This entry collects maximum shift of a host atom and gap between filled and empty levels for 8 point defects in crystals that contain sulfur. The values come from PBE+D3(BJ) calculations carried out in VASP.

```json
[
  {"crystal": "Al2SeS", "crystal structure": "P-6m2", "defect": "S interstitial, +1.5% biaxial strain in the (0001) plane, cell of 33 atoms", "max. shift of a host atom (Å)": 0.7, "gap between filled and empty levels (eV)": 1.17},
  {"crystal": "ZrHf2Se3S3", "crystal structure": "P3m1", "defect": "Hf-on-Zr antisite, cell of 36 atoms", "max. shift of a host atom (Å)": 0.0, "gap between filled and empty levels (eV)": 0.45},
  {"crystal": "SnS2", "crystal structure": "CdI2 type", "defect": "Sn vacancy, cell of 26 atoms", "max. shift of a host atom (Å)": 0.8, "gap between filled and empty levels (eV)": 0.38},
  {"crystal": "Zr2HfSe4S2", "crystal structure": "P3m1", "defect": "Se-on-S antisite (next to 3 Hf), cell of 36 atoms", "max. shift of a host atom (Å)": 0.0, "gap between filled and empty levels (eV)": 0.12},
  {"crystal": "Mo2Se3S", "crystal structure": "P3m1", "defect": "Mo vacancy (next to 3 S and 3 Se), cell of 23 atoms", "max. shift of a host atom (Å)": 0.1, "gap between filled and empty levels (eV)": 0.00},
  {"crystal": "MoS2", "crystal structure": "P6_3/mmc", "defect": "H interstitial, +2.4% biaxial strain in the (0001) plane, cell of 25 atoms", "max. shift of a host atom (Å)": 0.1, "gap between filled and empty levels (eV)": 0.00},
  {"crystal": "GaIn3Se2S2", "crystal structure": "P3m1", "defect": "In interstitial, cell of 33 atoms", "max. shift of a host atom (Å)": 2.5, "gap between filled and empty levels (eV)": 0.00},
  {"crystal": "Pt2Sn2SeS7", "crystal structure": "P3m1", "defect": "Sn interstitial, cell of 37 atoms", "max. shift of a host atom (Å)": 0.5, "gap between filled and empty levels (eV)": 0.00}
]
```

Within this set, the maximum shift of a host atom and the gap between filled and empty levels vary largely independently of each other.